On the band gap and volume per atom of crystals that contain magnesium

Calculations with PBEsol in VASP provide the band gap and volume per atom of the 14 crystals that contain magnesium gathered in the table below.

```
crystal	structure	band gap (eV)	volume per atom (Å³)
MgHgAsBr	P3m1	0.0	30.1
MgZn2Te3	Cmc2_1	1.5	29.7
LaMgTl	P-62m	0.0	27.6
MgCdSe2	Cm	1.4	27.1
MgCdHgS3	P3m1	0.7	24.2
Mg2AgSn2	I4_1/amd	0.0	23.1
Mg3Si2GeP6	P31m	0.0	21.6
Mg4Cu4Se3S5	R3m	0.0	20.7
Mg2SeS	Fmmm	2.0	18.8
MgAg6	I4/mmm	0.0	16.9
MgZn2Ag	Heusler	0.0	15.8
Li2MgZrO4	I-4m2	3.1	9.8
MgZn3O4	R-3m	1.5	9.7
MgFeO2	C2/m	0.0	9.5
```

Of the crystals listed, MgHgAsBr has the largest volume per atom, 30.1 Å³, and MgFeO2 the smallest, at 9.5 Å³. No clear connection between the band gap and the volume per atom can be made out in this table.